We calculated the minimum direct gap and ionisation energy of 6 films that contain arsenic using LDA as implemented in Quantum ESPRESSO 7.5, and the results are collected in the following table. Prior to these calculations, all structures were relaxed with r2SCAN.

```
crystal           crystal structure    film  minimum direct gap (eV)  ionisation energy (eV)
AlInAsP(11-20)                 P3m1   8.2 Å                     1.59                     5.6
Al3As2P(010)                   Imm2  17.9 Å                     1.45                     5.6
Al3AsPN(11-20)                 P3m1   5.5 Å                     0.71                     5.4
Al3Ga2As5(11-20)                R3m   8.0 Å                     1.46                     5.4
Al2GaAs3(010)                  Imm2   6.1 Å                     0.72                     5.4
In2SbAs(110)                  I-42d  13.4 Å                     0.40                     4.9
```

The minimum direct gap and the ionisation energy tend to increase together, so that crystals whose minimum direct gap is larger mostly show a higher ionisation energy. Not all pairs follow the trend. For Al3Ga2As5(11-20), the minimum direct gap is larger than for Al3As2P(010) (1.46 eV against 1.45 eV), while the ionisation energy of Al3Ga2As5(11-20) (5.4 eV) is lower than that of Al3As2P(010) (5.6 eV).